Results on formation energy, density and mean nearest-neighbour distance for crystals that contain tungsten

For 18 crystals that contain tungsten, the formation energy, density and mean nearest-neighbour distance have been calculated with PBE, using Quantum ESPRESSO. The results are collected in the table below. Unlike the other columns, the mean atomic mass was not calculated but derived from the formula.

```
crystal            formation energy (eV/atom)  density (g/cm³)  mean nearest-neighbour distance (Å)  mean atomic mass (u)
InW3 (Fm-3m)                             0.61            16.13                                 2.81                 166.6
CoIrW3Mo3 (R3)                           0.03            14.88                                 2.53                 136.3
AlW4C3 (P6_3/mmc)                        0.14            13.54                                 2.22                  99.8
NbW2C3 (P-6m2)                          -0.20            12.65                                 2.21                  82.8
WMoN2 (Imm2)                            -0.23            12.46                                 2.17                  77.0
W3MoN4 (P3m1)                           -0.10            12.31                                 2.00                  87.9
HfWSiC (R3m)                            -0.31            11.62                                 2.30                 100.6
CrWN2 (P-6m2)                           -0.31            11.55                                 2.13                  66.0
VWN2 (Pmma)                             -0.65            11.50                                 2.12                  65.7
VW2Si5Ge (I4mm)                         -0.31             8.50                                 2.60                  70.2
NbVW2O8 (Cmm2)                          -2.17             7.87                                 1.96                  53.3
TiWO4 (P2_1/c)                          -2.39             7.35                                 1.99                  49.3
WSn3O8 (Immm)                           -1.63             7.25                                 2.03                  55.7
WO3 (P4/nmm)                            -2.14             6.76                                 1.83                  58.0
AlGaWO6 (P-42_1m)                       -2.23             6.71                                 1.92                  41.8
W3SO12 (Pmmm)                           -1.56             6.34                                 1.80                  48.5
NbAl10W (P312)                          -0.19             4.76                                 2.77                  45.5
Rb2WCl6 (Fm-3m)                         -1.39             3.55                                 2.66                  63.1
```

The table shows a tendency for formation energy and mean nearest-neighbour distance to increase together, though not without exceptions. The comparison of W3MoN4 with Rb2WCl6 runs against this tendency. Although the formation energy of W3MoN4 is higher, at -0.10 eV/atom compared with -1.39 eV/atom, its mean nearest-neighbour distance of 2.00 Å is smaller than the 2.66 Å of Rb2WCl6. The tendency is not followed by W3SO12 and TiWO4 either. For W3SO12 the formation energy is -1.56 eV/atom and for TiWO4 it is -2.39 eV/atom, so that W3SO12 has the higher formation energy. Its mean nearest-neighbour distance, however, is smaller: 1.80 Å for W3SO12 against 1.99 Å for TiWO4. The mean nearest-neighbour distance ranges from 1.80 Å for W3SO12 to 2.81 Å for InW3.